My calculations with MACE-MPA-0+D3(BJ) in MACE gave the mean nearest-neighbour distance and density of the 12 crystals that contain aluminium shown in the table. Unlike the other columns, the mean atomic mass comes from the formula and not from the calculations.

| crystal | mean atomic mass (u) | mean nearest-neighbour distance (Å) | density (g/cm³) |
|---|---|---|---|
| Al3B5N8 (Amm2) | 15 | 1.519 | 2.48 |
| BaAl2B2O7 (R32) | 27 | 1.569 | 2.98 |
| GaAlN2 (Cm) | 31 | 1.907 | 4.73 |
| AlBiO3 (P4mm) | 57 | 1.942 | 7.88 |
| AlInO3 (R3) | 38 | 1.953 | 5.77 |
| ZnAlInO4 (R3m) | 39 | 1.958 | 5.63 |
| Al2CS (R3m) | 25 | 2.022 | 2.69 |
| AlCuS2 (P6_3/mmc) | 39 | 2.186 | 3.57 |
| Al2S3 (Cc) | 30 | 2.222 | 2.35 |
| Al2Ga4AsP5 (Pmm2) | 47 | 2.365 | 3.77 |
| Al2GaSb2P (Cm) | 66 | 2.452 | 4.35 |
| AlGa4InSb6 (Cm) | 96 | 2.661 | 5.37 |

When I compared the mean atomic mass with the mean nearest-neighbour distance, a higher mean atomic mass was most of the time linked to a larger mean nearest-neighbour distance. I noticed at least one case that does not fit. With 57 u, the mean atomic mass of AlBiO3 is higher than the 30 u of Al2S3, but the mean nearest-neighbour distance of AlBiO3 is smaller, at 1.942 Å against 2.222 Å.